### Crystals with the antifluorite structure: Fermi velocity, elastic constant C11, elastic constant C12 and lattice parameter a

The table contains 7 crystals with the antifluorite structure together with their Fermi velocity, elastic constant C11, elastic constant C12 and lattice parameter a, which were calculated with WC in SIESTA 5.4.2.

| crystal | mean Fermi velocity (×10⁵ m/s) | C11 (GPa) | C12 (GPa) | a (Å) |
|---|---|---|---|---|
| Al2Au | 11.1 | 148.57 | 90 | 6.046 |
| Ga2Pt | 10.1 | 139.17 | 108 | 5.962 |
| Zn2Ge | 10.6 | 84.96 | 66 | 5.944 |
| Zn2Pb | 10.8 | 35.68 | 54 | 6.535 |
| Ga2Au | 11.6 | 92.41 | 75 | 6.142 |
| Zn2Sn | 11.4 | 45.70 | 57 | 6.334 |
| Cu2Ru | 2.4 | 135.33 | 143 | 5.653 |

Crystals with a larger lattice parameter a tended to have a higher Fermi velocity as well. This did not hold for Zn2Pb and Ga2Au. The lattice parameter a of Zn2Pb was larger, 6.535 Å against 6.142 Å, yet its Fermi velocity was lower, 10.8 ×10⁵ m/s against 11.6 ×10⁵ m/s. Along the series Zn2Ge 10.6 ×10⁵ m/s, Zn2Sn 11.4 ×10⁵ m/s, Zn2Pb 10.8 ×10⁵ m/s, in which one element moved down its group, the Fermi velocity did not follow a single direction.